The effective electron mass, effective hole mass and band gap of 6 crystals that contain lead were calculated with PBEsol in Quantum ESPRESSO 7.5 and are gathered in the table that follows.

| crystal | structure | electron mass (mₑ) | hole mass (mₑ) | band gap (eV) |
|---|---|---|---|---|
| Zn3PbTe2Se2 | Cm | 0.182 | 0.573 | 0.77 |
| Ti2SiPb3O9 | P4/mmm | 0.624 | 0.407 | 1.17 |
| ZrHfSnPbO6 | F-43m | 0.254 | 0.420 | 1.98 |
| Li2Ta2PbO7 | I4/mmm | 0.447 | 1.058 | 2.25 |
| HfSi3PbO9 | P-6c2 | 1.588 | 1.117 | 3.72 |
| SrHf2Si6PbO18 | P312 | 1.398 | 1.929 | 4.17 |

The largest band gap in the set belongs to SrHf2Si6PbO18 (4.17 eV), and the smallest belongs to Zn3PbTe2Se2 (0.77 eV). There is a broad tendency for the band gap to follow the effective hole mass, so that a larger effective hole mass mostly comes with a larger band gap. Among the crystals that break the pattern are Zn3PbTe2Se2 and Ti2SiPb3O9, where a larger effective hole mass for Zn3PbTe2Se2 (0.573 mₑ against 0.407 mₑ) goes with a smaller band gap (0.77 eV against 1.17 eV).